# Computed formation energy and mean nearest-neighbour distance for a set of crystals that contain zirconium

We start with 14 crystals that contain zirconium. Their formation energy and mean nearest-neighbour distance were calculated with PBE in GPAW, and the table shows the results.

```
crystal             formation energy (eV/atom)  mean nearest-neighbour distance (Å)
Zr2Al3Tl3 (P-4m2)                        -0.05                                 3.04
ZrTiGe2 (Pmmn)                           -0.54                                 2.67
Sr2ZrSnO6 (P4/mbm)                       -2.76                                 2.19
ZrPd5 (F-43m)                            -0.42                                 2.75
ZrTi5N4O6 (Cm)                           -2.35                                 1.98
Zr6AlSiC4 (P-6m2)                        -0.86                                 2.40
ZrHf3Si4 (Pmm2)                          -0.48                                 2.72
ZrAlN2 (P-3m1)                           -1.12                                 2.15
ZrHf (Cmmm)                               0.10                                 3.10
ZrBrCl (P4/nmm)                          -0.88                                 2.79
ZrC (P6_3mc)                             -0.36                                 2.22
ZrHfN2 (P-6m2)                           -1.69                                 2.28
Zr2Nb4C3 (P-3m1)                         -0.58                                 2.22
Sc3ZrGaIn (P3m1)                         -0.39                                 2.90
```

- A larger mean nearest-neighbour distance and a higher formation energy tend to go together in these crystals, even if not every crystal fits the pattern.
- Look at ZrBrCl and ZrC to see that the rule is not strict: ZrBrCl has a larger mean nearest-neighbour distance (2.79 Å against 2.22 Å), but a lower formation energy (-0.88 eV/atom against -0.36 eV/atom).
- A similar mean nearest-neighbour distance does not guarantee a similar formation energy. Sr2ZrSnO6 has 2.19 Å and ZrC has 2.22 Å, yet their formation energy values are -2.76 eV/atom and -0.36 eV/atom.